### The maximum zone-centre phonon frequency without LO shift and effective hole mass of crystals of four elements

For 11 crystals of four elements, the maximum zone-centre phonon frequency without LO shift and effective hole mass given below were calculated with PBEsol using VASP.

| crystal | max. phonon at Γ, no LO shift (cm⁻¹) | hole mass (mₑ) |
|---|---|---|
| AlGa4As4P (Imm2) | 411.8 | 0.138 |
| Zn3TeSeS (P3m1) | 302.9 | 0.213 |
| Zn4TeSe2S (Pmm2) | 301.0 | 0.233 |
| Zn4CdSeS4 (R3m) | 340.5 | 0.346 |
| MgZn2HgS4 (P3m1) | 380.7 | 0.410 |
| HfTiSn2O6 (Amm2) | 730.2 | 0.478 |
| ZnAlGaS4 (I-4) | 446.0 | 0.497 |
| TaPb2PO6 (Amm2) | 862.5 | 0.870 |
| BaSc2TiO6 (Imm2) | 723.0 | 1.612 |
| SrLaGaO4 (I4mm) | 648.6 | 2.252 |
| CsLiNiF6 (F-43m) | 634.4 | 3.500 |

The effective hole mass and the maximum zone-centre phonon frequency without LO shift tend to rise together in this table. Take CsLiNiF6 and HfTiSn2O6. The effective hole mass of CsLiNiF6 is larger, 3.500 mₑ against 0.478 mₑ, but its maximum zone-centre phonon frequency without LO shift, 634.4 cm⁻¹, is lower than that of HfTiSn2O6, 730.2 cm⁻¹. Another counterexample is Zn4TeSe2S, whose effective hole mass is larger than that of AlGa4As4P (0.233 mₑ against 0.138 mₑ), while its maximum zone-centre phonon frequency without LO shift, at 301.0 cm⁻¹, is lower than the 411.8 cm⁻¹ of AlGa4As4P. Of all entries, the highest maximum zone-centre phonon frequency without LO shift belongs to TaPb2PO6 (862.5 cm⁻¹) and the lowest maximum zone-centre phonon frequency without LO shift to Zn4TeSe2S (301.0 cm⁻¹).